Table of band gap, work function and surface energy for films with (11-20) faces that contain nitrogen

This table gathers calculated band gap, work function and surface energy for 13 films with (11-20) faces that contain nitrogen. The calculations were done in VASP 6.6.1 with PBE.

```
crystal          crystal structure    film  band gap (eV)  work function (eV)  surface energy (J/m²)
GaInN2(11-20)                 R-3m   7.9 Å            0.0                 4.5                    1.4
TaN(11-20)                 WC type   4.4 Å            0.0                 4.2                    3.1
TiSiN2(11-20)                 R-3m   8.3 Å            0.0                 4.2                    2.2
ZrRuN2(11-20)                 R-3m  10.0 Å            0.0                 4.0                    2.7
ScTiCN(11-20)                  R3m   4.7 Å            0.0                 3.9                    3.0
HfTiN2(11-20)                P-6m2   9.2 Å            0.0                 3.8                    2.5
NbMoCN(11-20)                 P3m1   8.8 Å            0.0                 3.8                    2.3
Hf3N2(11-20)                   R3m   8.0 Å            0.0                 3.5                    2.2
Hf4N3(11-20)                   R3m   6.4 Å            0.0                 3.5                    2.3
Zr2Hf2N3(11-20)                R3m   4.8 Å            0.0                 3.3                    2.2
ZrHfNbN3(11-20)               P3m1   9.6 Å            0.0                 3.2                    2.4
ZrTi3N4(11-20)                R-3m   7.7 Å            0.0                 2.9                    2.5
Sr2N(11-20)                   R-3m   3.9 Å            0.0                 1.8                    0.4
```

For these crystals, the work function and the surface energy seem to vary independently of each other. Of the crystals in the table, TaN(11-20) has the highest surface energy, at 3.1 J/m², and Sr2N(11-20) has the lowest surface energy, at 0.4 J/m².